For 12 crystals that contain platinum, we calculated the minimum optical phonon frequency, elastic constant C12 and elastic constant C44 with PET-OMat-S, using UPET 0.3.1, and collect the results here.

| crystal | structure | min. optical phonon at Γ (cm⁻¹) | C12 (GPa) | C44 (GPa) |
|---|---|---|---|---|
| TaAl2Pt | I4/mmm | 56.27 | 156 | 12.6 |
| Fe2Pd9Pt | P4/mmm | 69.28 | 129 | 87.1 |
| LuCd2Pt | P4/mmm | 32.03 | 117 | 26.5 |
| PtIr3Si4 | P4mm | 59.50 | 248 | 90.8 |
| FeCo4Pt3 | I4/mmm | 39.47 | 46 | 120.6 |
| MnGaNiPt | F-43m | 103.92 | 180 | 78.4 |
| YPtSn | half-Heusler | 87.12 | 66 | 10.2 |
| GaIn5Pt3 | I-4m2 | 46.89 | 72 | 22.7 |
| MnPt4 | I4/mmm | 57.09 | 80 | 80.0 |
| PtS | P4_2/mmc | 106.42 | 39 | 31.9 |
| Ag4Pt | Im-3m | -33.63 | 70 | 46.2 |
| Ag3Pt | Cu3Au type | 107.95 | 108 | 53.2 |

For these crystals, knowing the elastic constant C44 says little about the elastic constant C12. In this set, the elastic constant C44 is highest for FeCo4Pt3 (120.6 GPa) and lowest for YPtSn (10.2 GPa).

Imaginary phonon frequencies appear in the table as negative numbers. Their presence means this form of the structure is not stable.